The following table gives defect formation energy and maximum shift of a host atom for 17 point defects in crystals that contain tin. These are calculated values, obtained with MACE 0.3.16 at the MACE-MPA-0+D3(BJ) level.

| crystal | crystal structure | defect | defect formation energy (eV) | max. shift of a host atom (Å) |
|---|---|---|---|---|
| ZnCdSn2O6 | R3 | Zn-on-Cd antisite, cell of 40 atoms | -0.2 | 0.15 |
| GeSn3O8 | P2/m | Sn vacancy (site 1 of 2), cell of 47 atoms | 11.4 | 0.14 |
| MgSn5O6 | Cm | O vacancy (site 2 of 3), cell of 35 atoms | 3.9 | 0.55 |
| Ti2Sn3Se4S6 | P3m1 | S vacancy (site 2 of 6), cell of 44 atoms | 2.2 | 0.39 |
| TiPtSn | half-Heusler | Ti-on-Pt antisite, cell of 24 atoms | 3.9 | 0.07 |
| HfSn2Se6 | C2/m | Cu interstitial, cell of 28 atoms | -0.1 | 0.26 |
| HfSnS4 | P-3m1 | S vacancy (next to 3 Sn), cell of 23 atoms | 1.9 | 0.63 |
| Mg2SnO4 | spinel | H interstitial, cell of 29 atoms | -0.2 | 0.25 |
| Cu2ZnSnS4 | I-42m | S vacancy, cell of 31 atoms | 2.1 | 0.89 |
| Sn2Se3S | P3m1 | Se vacancy (site 3 of 3), cell of 23 atoms | 1.4 | 0.56 |
| Ba2TiSnO6 | Amm2 | Ti interstitial, cell of 31 atoms | 4.0 | 1.53 |
| HfSn3O8 | Cmmm | Sn vacancy (site 2 of 2), cell of 23 atoms | 12.0 | 0.12 |
| SnSeS | P6_3mc | S interstitial, +1.6% biaxial strain in the (0001) plane, cell of 25 atoms | 0.9 | 0.53 |
| HfSnO4 | Cmmm | O vacancy (next to 1 Hf and 2 Sn), +3% biaxial strain in the (001) plane, cell of 23 atoms | 4.6 | 0.21 |
| Sc4SnO8 | C2/m | O vacancy (next to 2 Sc and 1 Sn), cell of 25 atoms | 5.0 | 0.34 |
| ZrSnSe2S2 | P3m1 | Sn vacancy, cell of 23 atoms | 3.0 | 1.85 |
| Pt2SnSe3S3 | P3m1 | Sn interstitial, cell of 37 atoms | 0.4 | 0.41 |

For this set of crystals, knowing the maximum shift of a host atom gives little guide to the defect formation energy. The largest maximum shift of a host atom belongs to the Sn vacancy in ZrSnSe2S2 (1.85 Å) and the smallest to the Ti-on-Pt antisite in TiPtSn (0.07 Å).